**Calculated band gaps of crystals of three elements**

The following table holds results for 16 crystals of three elements, namely their band gaps. These were computed with G0W0@PBE in ABINIT. The calculations start from structures that were relaxed earlier with PBE. The mean atomic mass in the table is not a result of the calculations. It follows directly from the chemical formula.

| crystal | mean atomic mass (u) | band gap (eV) |
|---|---|---|
| YGaN2 (P-4m2) | 47 | 1.0 |
| GaInP2 (P3m1) | 62 | 1.0 |
| CsGeI3 (cubic perovskite) | 117 | 1.1 |
| Al2SbAs (P-4m2) | 63 | 1.1 |
| Ca3SbAs (Pmm2) | 63 | 1.5 |
| BaSnO2 (P4mm) | 72 | 1.7 |
| TlPbI3 (cubic perovskite) | 158 | 2.1 |
| Sc2CS (P3m1) | 33 | 2.1 |
| Li2SnN2 (P-3m1) | 32 | 2.7 |
| Ge2Se3S (C2) | 69 | 2.7 |
| Na3IO (Pm-3m) | 42 | 3.2 |
| KTlI2 (P4/mmm) | 124 | 3.9 |
| K2IBr (P4/mmm) | 71 | 5.0 |
| Cs2BrCl (P4/mmm) | 95 | 6.6 |
| SiGeO4 (F-43m) | 27 | 7.1 |
| K2BrCl (P4/mmm) | 48 | 7.3 |

The crystals BaSnO2 and K2IBr have nearly the same mean atomic mass, 72 u and 71 u, but clearly different values of the band gap, 1.7 eV and 5.0 eV. There is no clear connection here between the mean atomic mass and the band gap. If only the 3 crystals that contain bromine are considered, the mean band gap is 6.3 eV. The remaining crystals give a mean of 2.4 eV.